# Computed maximum zone-centre phonon frequency without LO shift, bulk modulus, shear modulus and minimum optical phonon frequency for a set of crystals of space group Cm

We calculated the maximum zone-centre phonon frequency without LO shift, bulk modulus, shear modulus and minimum optical phonon frequency of 11 crystals of space group Cm with MACE-MPA-0 as implemented in MACE 0.3.16, and the values are collected in the table.

<table>
<tr><th>crystal</th><th>max. phonon at Γ, no LO shift (cm⁻¹)</th><th>bulk modulus (GPa)</th><th>shear modulus (GPa)</th><th>min. optical phonon at Γ (cm⁻¹)</th></tr>
<tr><td>Na2MnSnTe4</td><td>167.9</td><td>25.5</td><td>8.9</td><td>33.4</td></tr>
<tr><td>Bi2Sb2Te5Se</td><td>168.8</td><td>20.3</td><td>12.5</td><td>37.8</td></tr>
<tr><td>MnCoPd2</td><td>197.1</td><td>137.1</td><td>53.5</td><td>90.3</td></tr>
<tr><td>AlGa7As7P</td><td>334.9</td><td>71.6</td><td>34.4</td><td>51.2</td></tr>
<tr><td>Pt8Si7Ge</td><td>370.7</td><td>187.4</td><td>63.1</td><td>19.5</td></tr>
<tr><td>VW2Si5Ge</td><td>385.6</td><td>237.2</td><td>154.4</td><td>115.5</td></tr>
<tr><td>AlIn2As2P</td><td>402.4</td><td>66.4</td><td>27.5</td><td>65.7</td></tr>
<tr><td>Ta5NbN3</td><td>576.2</td><td>298.4</td><td>104.2</td><td>97.9</td></tr>
<tr><td>Si4SnC</td><td>706.1</td><td>70.7</td><td>25.3</td><td>52.0</td></tr>
<tr><td>ScAl2GaO6</td><td>724.8</td><td>162.9</td><td>75.6</td><td>125.5</td></tr>
<tr><td>Al2SiGeO7</td><td>1081.3</td><td>160.9</td><td>79.0</td><td>43.8</td></tr>
</table>

The shear modulus tended to be higher where the bulk modulus was higher, with some exceptions. The trend was broken by Pt8Si7Ge and Al2SiGeO7: although the bulk modulus was higher for Pt8Si7Ge (187.4 GPa) than for Al2SiGeO7 (160.9 GPa), the shear modulus of Pt8Si7Ge was lower, at 63.1 GPa against 79.0 GPa.

The bulk modulus was highest for Ta5NbN3 (298.4 GPa) and lowest for Bi2Sb2Te5Se (20.3 GPa). A mean bulk modulus of 195.2 GPa was found for the 3 crystals that contain germanium, against 106.6 GPa for the others.